**Notes on crystals of three elements: density and volume per atom**

The following 10 crystals of three elements were calculated with PBEsol. The program was the unnamed code. The table shows their density and volume per atom. Unlike the other columns, the mean atomic mass requires no calculation. The formula determines it.

| crystal | structure | mean atomic mass (u) | density (g/cm³) | volume per atom (Å³) |
|---|---|---|---|---|
| CuAuPd | P2/m | 122.3 | 14.0 | 14.465 |
| ScZnPt | Cmcm | 101.8 | 10.1 | 16.742 |
| Ga3Sb2As | P3m1 | 87.9 | 5.5 | 26.560 |
| TiCoMo | Ima2 | 67.6 | 8.2 | 13.719 |
| Ti3PtSi4 | Pm | 56.4 | 6.5 | 14.471 |
| Co3Ru2Si5 | P4/mmm | 51.9 | 7.7 | 11.205 |
| TaVO5 | Cm | 44.6 | 5.7 | 12.874 |
| Y3Al2N5 | Immm | 39.1 | 5.3 | 12.271 |
| Ti2CrN3 | C2/c | 31.6 | 5.8 | 8.983 |
| Ca2Ti3O8 | C2/m | 27.1 | 3.7 | 12.130 |

At the top of the range lies Ga3Sb2As, with a volume per atom of 26.560 Å³. At the bottom lies Ti2CrN3, with 8.983 Å³. A trend is visible. Crystals with a higher mean atomic mass mostly show a larger volume per atom. CuAuPd is an exception. Its mean atomic mass is higher than that of Ga3Sb2As (122.3 u against 87.9 u). Yet its volume per atom, 14.465 Å³, is smaller than that of Ga3Sb2As, 26.560 Å³.